For 9 crystals with the Heusler structure, the formation energy, minimum optical phonon frequency, maximum zone-centre phonon frequency without LO shift and lattice parameter a were calculated with SIESTA at the PBE level. The results are given in the table.

\begin{tabular}{lrrrr}
\hline
crystal & formation energy (eV/atom) & min. optical phonon at Γ (cm⁻¹) & max. phonon at Γ, no LO shift (cm⁻¹) & a (Å) \\
\hline
Li2LaGa & -0.275 & 92.82 & 322.80 & 6.917 \\
Al2CoRu & -0.623 & 217.36 & 354.10 & 5.883 \\
CuAg2Sn & 0.113 & 97.34 & 138.05 & 6.634 \\
Li2LaCd & -0.111 & 83.50 & 320.97 & 7.196 \\
Li2LaIn & -0.331 & 100.52 & 329.38 & 7.168 \\
InNi2Sb & 0.139 & 83.98 & 143.70 & 6.411 \\
Li2InCu & -0.130 & 99.74 & 397.80 & 6.298 \\
Ag2PdSn & -0.080 & 97.82 & 147.28 & 6.678 \\
TiCo2Hg & -0.125 & 176.88 & 216.40 & 6.071 \\
\hline
\end{tabular}

The extremes of the formation energy are given by InNi2Sb with 0.139 eV/atom at the upper end and by Al2CoRu with -0.623 eV/atom at the lower end. A tendency is observed for the maximum zone-centre phonon frequency without LO shift to be lower where the formation energy is higher. A departure from this tendency is seen for Li2InCu and Li2LaIn. Although the formation energy of Li2InCu (-0.130 eV/atom) is higher than that of Li2LaIn (-0.331 eV/atom), its maximum zone-centre phonon frequency without LO shift is higher, at 397.80 cm⁻¹ against 329.38 cm⁻¹.